### Worked example: the effective hole mass, density and maximum zone-centre phonon frequency without LO shift of crystals that contain lead

For 11 crystals that contain lead, the effective hole mass, density and maximum zone-centre phonon frequency without LO shift were computed with PBEsol. The program used was the unnamed code. The table summarises the results.

```
crystal                    hole mass (mₑ)  density (g/cm³)  max. phonon at Γ, no LO shift (cm⁻¹)
RbKPb2I6 (P4/mmm)                    0.11            4.425                                120.71
Cs2Pb2Br3Cl3 (P-4m2)                 0.15            4.478                                213.15
Ca3PbF8 (Pm-3m)                      2.22            4.657                                389.64
Cs2GePbI6 (Fm-3m)                    0.07            4.924                                125.91
LiPbBO4 (I-4)                        2.58            5.866                                912.51
Ti3Pb2O8 (C2/m)                      0.62            6.480                                661.55
CaZr2PbO6 (I-42m)                    1.22            6.512                                790.88
Pb2SeS (P3m1)                        0.25            6.568                                155.33
La2ZrPbO6 (R-3)                      0.87            6.925                                637.15
Zr3SnPb2O9 (P-3m1)                   0.48            7.371                                839.07
PbTiO3 (cubic perovskite)            0.41            8.359                                484.60
```

- In most cases, a crystal whose maximum zone-centre phonon frequency without LO shift is higher also has an effective hole mass that is larger.
- The tendency does not hold for every pair. Compare Zr3SnPb2O9 and Ca3PbF8: Zr3SnPb2O9 has the higher maximum zone-centre phonon frequency without LO shift (839.07 cm⁻¹ against 389.64 cm⁻¹), while its effective hole mass is smaller (0.48 mₑ against 2.22 mₑ).
- Of the crystals in the table, 6 contain oxygen. Their mean maximum zone-centre phonon frequency without LO shift is 720.96 cm⁻¹, whereas the remaining crystals have a mean of 200.95 cm⁻¹.